# Band gaps computed for a set of crystals of four elements

The table lists the band gaps of 10 crystals of four elements, calculated with SCAN in VASP 6.6.1. Before these calculations, the structures were relaxed with PBE. The mean atomic mass is given by the composition and needs no calculation.

| crystal | structure | band gap (eV) | mean atomic mass (u) |
|---|---|---|---|
| GaIn2Sb2P | Imm2 | 0.00 | 95.64 |
| Ga4SbAsP2 | Pmm2 | 0.45 | 67.19 |
| MgCd2SnO4 | Amm2 | 1.05 | 53.98 |
| Si2GeSnO8 | P1 | 3.82 | 31.29 |
| In2AgSn2Sb | P-6m2 | 0.00 | 116.11 |
| LiZr2InNi | Cmmm | 0.00 | 72.58 |
| SrCaZr2O6 | Cmmm | 3.78 | 40.61 |
| CaIrSO2 | P4/mmm | 0.00 | 59.27 |
| Au2BiAsO8 | C2 | 1.33 | 67.15 |
| ZrNbPb2O6 | P4/mmm | 0.00 | 69.45 |

As a tendency, the mean atomic mass and the band gap move in opposite directions. Compared with CaIrSO2, Ga4SbAsP2 goes against the tendency. Its mean atomic mass is higher (67.19 u against 59.27 u), but its band gap is larger (0.45 eV against 0.00 eV).